**Density, mean nearest-neighbour distance, Young's modulus and bulk modulus for a set of crystals of space group Imm2**

Using UPET with PET-OMAD-S, we calculated the density, mean nearest-neighbour distance, Young's modulus and bulk modulus of 16 crystals of space group Imm2. The results are tabulated here.

<table>
<tr><th>crystal</th><th>density (g/cm³)</th><th>mean nearest-neighbour distance (Å)</th><th>Young's modulus (GPa)</th><th>bulk modulus (GPa)</th></tr>
<tr><td>Ti5Mo2C3N4</td><td>6.43</td><td>2.1025</td><td>393.47</td><td>278</td></tr>
<tr><td>Hf2TiCN2</td><td>11.19</td><td>2.1971</td><td>406.50</td><td>239</td></tr>
<tr><td>TiMo3CN</td><td>8.38</td><td>2.0525</td><td>294.72</td><td>238</td></tr>
<tr><td>Zr8TeSe3N8</td><td>6.54</td><td>2.2943</td><td>192.16</td><td>150</td></tr>
<tr><td>ZrHfSi2SeS</td><td>7.07</td><td>2.6209</td><td>193.09</td><td>123</td></tr>
<tr><td>Si4Ge3SnC2</td><td>4.57</td><td>2.0921</td><td>135.82</td><td>103</td></tr>
<tr><td>AlGa2AsP2</td><td>3.99</td><td>2.3709</td><td>104.23</td><td>74</td></tr>
<tr><td>Al2Ga3SbAs4</td><td>4.75</td><td>2.4809</td><td>87.02</td><td>60</td></tr>
<tr><td>Si3Ge5Pb2</td><td>5.78</td><td>2.4636</td><td>73.69</td><td>57</td></tr>
<tr><td>In3As2P</td><td>5.33</td><td>2.5777</td><td>70.04</td><td>56</td></tr>
<tr><td>Cd2HgSe2S</td><td>6.27</td><td>2.5858</td><td>40.23</td><td>54</td></tr>
<tr><td>Cd5TeSe2S2</td><td>5.45</td><td>2.5837</td><td>42.47</td><td>51</td></tr>
<tr><td>Al2InSb2As</td><td>4.70</td><td>2.6081</td><td>67.82</td><td>51</td></tr>
<tr><td>In3Sb2P</td><td>5.49</td><td>2.6422</td><td>55.20</td><td>47</td></tr>
<tr><td>Sn2Pb6Se7S</td><td>7.75</td><td>2.9503</td><td>54.83</td><td>44</td></tr>
<tr><td>NbBiAs2I2</td><td>6.30</td><td>2.7255</td><td>26.14</td><td>16</td></tr>
</table>

The largest mean nearest-neighbour distance in the table belongs to Sn2Pb6Se7S (2.9503 Å), the smallest to TiMo3CN (2.0525 Å). Crystals with a higher bulk modulus tend to have a smaller mean nearest-neighbour distance. This does not hold for ZrHfSi2SeS and Si3Ge5Pb2: ZrHfSi2SeS has the higher bulk modulus (123 GPa against 57 GPa), but its mean nearest-neighbour distance is larger (2.6209 Å against 2.4636 Å).